Calculated formation energies of crystals that contain aluminium

We calculate formation energies for 10 crystals that contain aluminium with PBEsol, using GPAW, and list them below. The calculations do not produce the mean atomic mass. The formula determines it.

```
crystal      structure  mean atomic mass (u)  formation energy (eV/atom)
Al2CuS2O2         Imma                 30.52                      -1.467
Al11Ga            Amm2                 30.54                       0.008
Al6Sn             C2/m                 40.09                       0.071
Zn2AlCo3        I4/mmm                 55.76                      -0.197
Al4SbAs3            Cm                 56.81                      -0.333
Al4GaIn3            Pm                 65.26                       0.106
Al5Ru3Mo3           Cm                 66.00                      -0.187
Zr6Al2Co         P-62m                 73.36                      -0.360
AlIn3SbAsP2         Cm                 78.76                      -0.201
AlIn2Sb3            Cm                103.65                      -0.091
```

In this set, formation energies do not follow mean atomic masses in any clear way. At the top in formation energy stands Al4GaIn3 with 0.106 eV/atom, at the bottom Al2CuS2O2 with -1.467 eV/atom. Compare Al2CuS2O2 and Al11Ga. Their mean atomic masses nearly match at 30.52 u and 30.54 u, while their formation energies stand clearly apart at -1.467 eV/atom and 0.008 eV/atom.